# Computed values of mean nearest-neighbour distance, minimum optical phonon frequency and formation energy, crystals of space group I-4m2

The table below lists 14 crystals of space group I-4m2 with their mean nearest-neighbour distance, minimum optical phonon frequency and formation energy. All values were calculated with MACE-MPA-0 in MACE 0.3.16.

| crystal | mean nearest-neighbour distance (Å) | min. optical phonon at Γ (cm⁻¹) | formation energy (eV/atom) |
|---|---|---|---|
| GaIn2SbAs2 | 2.64 | 48.6 | -0.1992 |
| ZrHfSi2O8 | 1.73 | 147.9 | -3.3226 |
| ZrSi2GeO8 | 1.71 | -124.6 | -2.5862 |
| In5As4P | 2.66 | 44.8 | -0.2428 |
| ErNiRuSi2 | 2.50 | 107.5 | -0.8696 |
| LuTaSi2O8 | 1.73 | 137.1 | -3.1552 |
| MnFeB2 | 1.94 | 187.6 | -0.4623 |
| Ag3Pd3Sb2 | 2.87 | 50.2 | -0.2036 |
| LaGeAs | 2.81 | 35.9 | -0.8074 |
| TaSi2AsO8 | 1.73 | -141.0 | -2.4350 |
| Cu3Pd3Sb2 | 2.72 | 64.8 | -0.2170 |
| AlIn2AsP2 | 2.51 | 61.2 | -0.3432 |
| LaTi2TaO8 | 1.90 | 92.4 | -3.1072 |
| Si5GeC4 | 1.95 | 112.5 | -0.0833 |

The mean nearest-neighbour distance is largest for Ag3Pd3Sb2 (2.87 Å) and smallest for ZrSi2GeO8 (1.71 Å). Crystals with a larger mean nearest-neighbour distance mostly have a higher formation energy as well. LaGeAs and Si5GeC4 go against this tendency. With a mean nearest-neighbour distance of 2.81 Å, LaGeAs is above Si5GeC4 (1.95 Å), while the formation energy of LaGeAs, -0.8074 eV/atom, is lower than that of Si5GeC4, -0.0833 eV/atom.

The table follows the usual convention of printing imaginary phonon frequencies as negative numbers. Any such value means that this form of the structure is not stable.